**Computed Young's modulus, formation energy and bulk modulus of crystals of space group Pm**

SevenNet-0 calculations in SevenNet 0.13.0 gave the Young's modulus, formation energy and bulk modulus listed here for 10 crystals of space group Pm. The mean atomic mass was derived from the formula alone.

```
crystal      Young's modulus (GPa)  formation energy (eV/atom)  mean atomic mass (u)  bulk modulus (GPa)
LiSc2NbO6                    71.16                      −2.957                 28.58               73.36
HfSi2GeO8                   331.50                      −2.525                 36.27              247.38
MgZn6CdO8                    98.62                      −1.552                 41.06              124.98
Hf2GeN4                     116.09                      −1.035                 69.38              125.77
ZrTiNb2Si4                  151.79                      −0.763                 54.66              146.84
Co3Ni4PtSi4                 118.51                      −0.542                 59.92              189.81
TiNb2Al5Co4                 125.32                      −0.388                 50.36              151.57
Co3IrSiGe                    98.05                      −0.309                 78.29              167.00
AlGa3In4N8                  171.77                      −0.278                 50.47              149.92
Cu5PdSn2                     56.43                      −0.115                 82.70              118.61
```

Where the mean atomic mass was higher, the formation energy was mostly higher too. Against this tendency, Hf2GeN4 had a higher mean atomic mass than TiNb2Al5Co4 (69.38 u and 50.36 u) but a lower formation energy (−1.035 eV/atom and −0.388 eV/atom). Co3Ni4PtSi4 and AlGa3In4N8 were a further exception: Co3Ni4PtSi4 had the higher mean atomic mass (59.92 u against 50.47 u), yet its formation energy was lower than that of AlGa3In4N8 (−0.542 eV/atom against −0.278 eV/atom).

Calculations of this kind do not show whether all of these crystals can be made, and some of them exist only on paper.